Below are 19 crystals of space group R-3m with their formation energy, density, elastic constant C13 and elastic constant C11. All values were calculated with MACE-MPA-0 in MACE 0.3.16.

| crystal | formation energy (eV/atom) | density (g/cm³) | C13 (GPa) | C11 (GPa) |
|---|---|---|---|---|
| Zn4CdNiAu2 | -0.125 | 11.0 | 70.7 | 155.23 |
| Ni4CuPdSn2 | -0.188 | 9.7 | 93.0 | 244.47 |
| Hf2Nb3C5 | -0.764 | 9.8 | 200.7 | 537.59 |
| BaCaC2O6 | -2.429 | 3.4 | 32.4 | 122.32 |
| MnW3 | 0.082 | 16.5 | 208.8 | 420.51 |
| Nb3Al | -0.148 | 7.2 | 132.8 | 271.81 |
| Al2FeCoAs2 | -0.271 | 5.9 | 58.4 | 129.63 |
| VMoN2 | -0.601 | 7.7 | 188.2 | 409.26 |
| Cu3AgO2 | -0.437 | 6.3 | 63.1 | 93.58 |
| ZrHf2Ti2N5 | -1.760 | 9.3 | 181.8 | 436.09 |
| FePd4 | -0.052 | 10.7 | 96.7 | 241.61 |
| In2Au3Pd3 | -0.285 | 13.2 | 72.6 | 172.31 |
| Hf5As4C | -0.895 | 11.0 | 116.4 | 248.82 |
| TiSi5N8 | -0.981 | 4.0 | 134.8 | 596.02 |
| Cd6Sb3As | 0.092 | 6.0 | 30.9 | 38.39 |
| RbKSn2O3 | -1.556 | 4.0 | 3.9 | 66.51 |
| Al2Ni3Cu3 | -0.294 | 7.3 | 69.5 | 273.53 |
| VCoN2 | -0.299 | 6.9 | 144.3 | 243.90 |
| MnCoPt6 | -0.009 | 17.4 | 155.5 | 275.08 |

- Broadly, the higher the elastic constant C11, the higher the elastic constant C13, though the rule is not strict.
- TiSi5N8 goes against this: its elastic constant C11 is higher than that of VMoN2 (596.02 GPa against 409.26 GPa), yet its elastic constant C13 is lower (134.8 GPa against 188.2 GPa).
- Likewise, Al2Ni3Cu3 has an elastic constant C11 of 273.53 GPa and FePd4 one of 241.61 GPa, so the elastic constant C11 of Al2Ni3Cu3 is higher. Even so, the elastic constant C13 of Al2Ni3Cu3 (69.5 GPa) is lower than that of FePd4 (96.7 GPa).
- The elastic constant C11 ranges from 38.39 GPa for Cd6Sb3As up to 596.02 GPa for TiSi5N8.
- Al2Ni3Cu3 and MnCoPt6 have almost the same elastic constant C11 (273.53 GPa and 275.08 GPa), but their elastic constant C13 differs clearly (69.5 GPa against 155.5 GPa).

The calculations don't establish that all of these crystals can be made. Some are purely hypothetical.